**Calculated surface energy, mean nearest-neighbour distance and minimum direct gap of films with (10-10) faces**

We list 10 films with (10-10) faces in the table below. Each row shows the surface energy, mean nearest-neighbour distance and minimum direct gap of one crystal. These values were computed with LDA in CP2K.

| crystal | crystal structure | film | surface energy (J/m²) | mean nearest-neighbour distance (Å) | minimum direct gap (eV) |
|---|---|---|---|---|---|
| Na3Bi(10-10) | P6_3/mmc | 4.7 Å | 0.519 | 2.85 | 0.234 |
| Pb4SeS3(10-10) | R-3m | 3.6 Å | 0.594 | 2.62 | 0.713 |
| CdS(10-10) | NiAs type | 6.6 Å | 0.633 | 2.65 | 0.805 |
| MgTe(10-10) | NiAs type | 10.9 Å | 0.604 | 2.93 | 1.305 |
| AlP(10-10) | wurtzite | 16.7 Å | 0.983 | 2.32 | 1.862 |
| Si5SnC6(10-10) | P31m | 9.5 Å | 2.833 | 1.83 | 2.124 |
| ZnSe(10-10) | wurtzite | 3.4 Å | 0.408 | 2.35 | 2.355 |
| ZnS(10-10) | wurtzite | 6.6 Å | 0.586 | 2.22 | 2.367 |
| AlN(10-10) | wurtzite | 13.5 Å | 2.494 | 1.83 | 3.053 |
| Cs2ZrF6(10-10) | P-3m1 | 16.1 Å | 0.267 | 2.21 | 6.834 |

ZnS(10-10) and Cs2ZrF6(10-10) have nearly the same mean nearest-neighbour distance, 2.22 Å and 2.21 Å. Their minimum direct gap differs clearly, with 2.367 eV against 6.834 eV. As a rule, a larger mean nearest-neighbour distance goes with a smaller minimum direct gap in this table. Compare MgTe(10-10) with Pb4SeS3(10-10). The mean nearest-neighbour distance is larger for MgTe(10-10) (2.93 Å against 2.62 Å). The minimum direct gap is larger for MgTe(10-10) (1.305 eV against 0.713 eV). This runs against the tendency.